## Density of states near the Fermi level and Fermi velocity of crystals of space group Pmmm

Below are 9 crystals of space group Pmmm. The density of states near the Fermi level and Fermi velocity shown for them are LDA results from Quantum ESPRESSO. The atoms were not relaxed in these runs. That step had been done before, with PBE. The mean atomic mass is the exception among the columns. It follows from the formula alone.

```
crystal	mean atomic mass (u)	DOS within 0.2 eV of the Fermi level (states/eV per atom)	mean Fermi velocity (×10⁵ m/s)
CuPbSO	79.7	0.383	4.9
ScTaH2	57.0	0.412	3.3
ZnFeNi2	59.7	0.719	3.5
TiZnNi2	57.7	0.849	3.0
Co2NiPt	92.9	1.180	2.8
Co2NiPd	70.7	1.233	2.6
AlCo2Ni	50.9	1.312	2.0
Ni3Pt	92.8	1.680	2.2
Ni3Pd	70.6	1.766	2.1
```

Put the density of states near the Fermi level next to the Fermi velocity. Where the density of states near the Fermi level is higher, the Fermi velocity is mostly lower. ZnFeNi2 and ScTaH2 break the pattern. The density of states near the Fermi level of ZnFeNi2 is higher: 0.719 states/eV per atom against 0.412 states/eV per atom. But its Fermi velocity is higher: 3.5 ×10⁵ m/s against 3.3 ×10⁵ m/s. CuPbSO has the highest Fermi velocity here, 4.9 ×10⁵ m/s. AlCo2Ni has the lowest, 2.0 ×10⁵ m/s.